The table below lists the change in volume per atom and distance to the site's neighbours of 14 point defects in crystals that contain silicon, all calculated with PET-OMat-S in UPET 0.3.1.

| crystal | crystal structure | defect | change in volume (%) | mean distance to neighbours (Å) |
|---|---|---|---|---|
| SiGeSn | P3m1 | 12.5% Ga | -2.079 | 2.456 |
| Co3IrSi4 | R3 | Cu-doped, cell of 32 atoms | -0.715 | 2.576 |
| Sr2Ni2SiGe | Pmm2 | 25% Fe | -0.277 | 2.311 |
| Si5Ge5C2 | Pm | Ga-doped, cell of 48 atoms | -0.068 | 2.346 |
| Si3N4 | P6_3/m | 4.17% O | -0.036 | 1.814 |
| Ta5Si3 | I4/mcm | 10% Nb | 0.099 | 2.577 |
| FeCo2Si | Heusler | Cr-doped, cell of 32 atoms | 0.401 | 2.469 |
| LaFeSi | P4/nmm | Mn-doped, cell of 24 atoms | 0.514 | 2.340 |
| MoSiC2 | P-4m2 | Sb-doped, cell of 32 atoms | 1.426 | 2.170 |
| HfCoNiSi2 | I-4m2 | 11.1% Au | 1.539 | 2.424 |
| Si3Ge3Sn2 | P3m1 | 16.7% As | 1.884 | 2.501 |
| Na2La2Si3O10 | I4/mmm | 10% F | 1.972 | 1.843 |
| LaMg4Si3 | P4/mmm | Bi-doped, cell of 32 atoms | 3.059 | 2.943 |
| Si3GeO8 | Cmmm | Bi-doped, cell of 24 atoms | 23.648 | 2.319 |

Bi-doped LaMg4Si3 comes out with the largest distance to the site's neighbours, at 2.943 Å, while Si3N4 with 4.17% O has the smallest distance to the site's neighbours, at 1.814 Å. For these crystals, knowing the change in volume per atom tells you little about the distance to the site's neighbours.